Below are 6 crystals that contain thallium. For each, the table gives Fermi velocity, mean nearest-neighbour distance and density, calculated with PBEsol in the unnamed code.

```
crystal    structure  mean Fermi velocity (×10⁵ m/s)  mean nearest-neighbour distance (Å)  density (g/cm³)
TlBAsP           R3m                            5.92                               2.1487             6.76
TlBiS2         P-6m2                            3.58                               2.8125             6.73
ErTlSe2         R-3m                            0.91                               2.9340             8.04
TlBi     zinc blende                            7.33                               2.9670             8.53
TlBi       CsCl type                           10.82                               3.3694            11.65
TlBi            R-3m                            9.68                               3.4530            11.51
```

Of all the crystals here, TlBi (R-3m) has the largest mean nearest-neighbour distance. Its value is 3.4530 Å. The smallest mean nearest-neighbour distance is that of TlBAsP, 2.1487 Å. Crystals with a larger mean nearest-neighbour distance mostly have a higher density as well. The trend is not strict. TlBiS2 goes against this. Its mean nearest-neighbour distance is larger than that of TlBAsP, 2.8125 Å against 2.1487 Å. Yet its density is lower: 6.73 g/cm³ against 6.76 g/cm³.